The table lists the formation energy, minimum optical phonon frequency, density and Young's modulus of 18 crystals of space group Imm2. All values were calculated with SevenNet-l3i5 in SevenNet 0.13.0.

```json
[
  {"crystal": "CoNiCu", "formation energy (eV/atom)": 0.07, "min. optical phonon at Γ (cm⁻¹)": 162.7, "density (g/cm³)": 9.170, "Young's modulus (GPa)": 227},
  {"crystal": "Ti3MoN2", "formation energy (eV/atom)": -1.11, "min. optical phonon at Γ (cm⁻¹)": 137.4, "density (g/cm³)": 5.969, "Young's modulus (GPa)": 231},
  {"crystal": "CoNiPt", "formation energy (eV/atom)": -0.05, "min. optical phonon at Γ (cm⁻¹)": 133.5, "density (g/cm³)": 13.807, "Young's modulus (GPa)": 213},
  {"crystal": "Zr2NbCN2", "formation energy (eV/atom)": -1.27, "min. optical phonon at Γ (cm⁻¹)": 125.7, "density (g/cm³)": 7.204, "Young's modulus (GPa)": 313},
  {"crystal": "TiTaVC3", "formation energy (eV/atom)": -0.67, "min. optical phonon at Γ (cm⁻¹)": 122.5, "density (g/cm³)": 8.550, "Young's modulus (GPa)": 428},
  {"crystal": "Hf2TiCN2", "formation energy (eV/atom)": -1.53, "min. optical phonon at Γ (cm⁻¹)": 114.2, "density (g/cm³)": 10.845, "Young's modulus (GPa)": 348},
  {"crystal": "TaVN2", "formation energy (eV/atom)": -1.08, "min. optical phonon at Γ (cm⁻¹)": 109.1, "density (g/cm³)": 10.858, "Young's modulus (GPa)": 301},
  {"crystal": "Si4GeSn", "formation energy (eV/atom)": 0.11, "min. optical phonon at Γ (cm⁻¹)": 86.6, "density (g/cm³)": 3.623, "Young's modulus (GPa)": 88},
  {"crystal": "CoNiIrSi6", "formation energy (eV/atom)": -0.46, "min. optical phonon at Γ (cm⁻¹)": 84.1, "density (g/cm³)": 6.372, "Young's modulus (GPa)": 66},
  {"crystal": "Zn2CuO3", "formation energy (eV/atom)": -1.03, "min. optical phonon at Γ (cm⁻¹)": 77.2, "density (g/cm³)": 5.484, "Young's modulus (GPa)": 61},
  {"crystal": "ZrSi2Ge2C", "formation energy (eV/atom)": -0.02, "min. optical phonon at Γ (cm⁻¹)": 76.6, "density (g/cm³)": 4.479, "Young's modulus (GPa)": 26},
  {"crystal": "ScNbFe2Mo2", "formation energy (eV/atom)": -0.14, "min. optical phonon at Γ (cm⁻¹)": 73.0, "density (g/cm³)": 7.843, "Young's modulus (GPa)": 108},
  {"crystal": "Si3Ge7", "formation energy (eV/atom)": 0.00, "min. optical phonon at Γ (cm⁻¹)": 70.9, "density (g/cm³)": 4.354, "Young's modulus (GPa)": 91},
  {"crystal": "Si2Ge2PbC", "formation energy (eV/atom)": 0.30, "min. optical phonon at Γ (cm⁻¹)": 70.8, "density (g/cm³)": 5.673, "Young's modulus (GPa)": 59},
  {"crystal": "SrCaNb2O6", "formation energy (eV/atom)": -2.74, "min. optical phonon at Γ (cm⁻¹)": 47.8, "density (g/cm³)": 5.154, "Young's modulus (GPa)": 143},
  {"crystal": "Ge9Pb", "formation energy (eV/atom)": 0.06, "min. optical phonon at Γ (cm⁻¹)": 37.3, "density (g/cm³)": 5.617, "Young's modulus (GPa)": 56},
  {"crystal": "ZnCdHgS3", "formation energy (eV/atom)": -0.52, "min. optical phonon at Γ (cm⁻¹)": 32.8, "density (g/cm³)": 5.393, "Young's modulus (GPa)": 46},
  {"crystal": "CdHg4Te5", "formation energy (eV/atom)": -0.23, "min. optical phonon at Γ (cm⁻¹)": 19.0, "density (g/cm³)": 6.998, "Young's modulus (GPa)": 32}
]
```

In most pairs of crystals, the one with the higher Young's modulus also had the higher minimum optical phonon frequency. An example that did not follow was SrCaNb2O6 against Zn2CuO3. The Young's modulus was 143 GPa for SrCaNb2O6 and 61 GPa for Zn2CuO3, yet the minimum optical phonon frequency of SrCaNb2O6 (47.8 cm⁻¹) was lower than that of Zn2CuO3 (77.2 cm⁻¹). The highest minimum optical phonon frequency in the table belonged to CoNiCu (162.7 cm⁻¹), the lowest to CdHg4Te5 (19.0 cm⁻¹). The 3 crystals that contain cobalt had a mean minimum optical phonon frequency of 126.8 cm⁻¹, the others one of 80.1 cm⁻¹.